VASP was used to calculate the densities of states near the Fermi level of 15 crystals that contain palladium with r2SCAN+rVV10, and the results were entered in the table. The geometries used here came from an earlier relaxation with r2SCAN. The mean atomic mass was not a calculated result. It followed directly from the chemical formula.

| crystal | mean atomic mass (u) | DOS within 0.2 eV of the Fermi level (states/eV per atom) |
|---|---|---|
| PdPt5SiGe2 (Amm2) | 139 | 0.214 |
| Pd3Pb2Se2 (R-3m) | 127 | 0.366 |
| Pd3Pt2IrGe3 (Pm) | 124 | 0.289 |
| PdSn (Pnma) | 113 | 0.236 |
| PdPtSi (I-4m2) | 110 | 0.428 |
| CoNiPdPt (P2/m) | 105 | 0.790 |
| ZrHfPdSi (Pm) | 101 | 0.680 |
| Pd4Pt2Si3 (Amm2) | 100 | 0.192 |
| Pd5RuGe3 (Amm2) | 95 | 0.493 |
| Pd4Si3Sn2 (Amm2) | 83 | 0.388 |
| VPdTe2S2 (P2/m) | 79 | 0.604 |
| PdRuSiGe (P2_1) | 77 | 0.130 |
| CoPd2PtSi4 (Pm) | 72 | 0.265 |
| NiPdPtSi6 (Imm2) | 59 | 0.269 |
| ZrPdF6 (R-3) | 39 | 1.061 |

The highest density of states near the Fermi level was calculated for ZrPdF6, at 1.061 states/eV per atom, and the lowest density of states near the Fermi level for PdRuSiGe, at 0.130 states/eV per atom. Between the density of states near the Fermi level and the mean atomic mass, the table revealed no consistent tendency. For the 8 crystals that contain silicon, the mean density of states near the Fermi level came to 0.321 states/eV per atom. The remaining crystals averaged 0.548 states/eV per atom.

The calculations did not settle whether each of these crystals can be made. Some of them exist only on paper.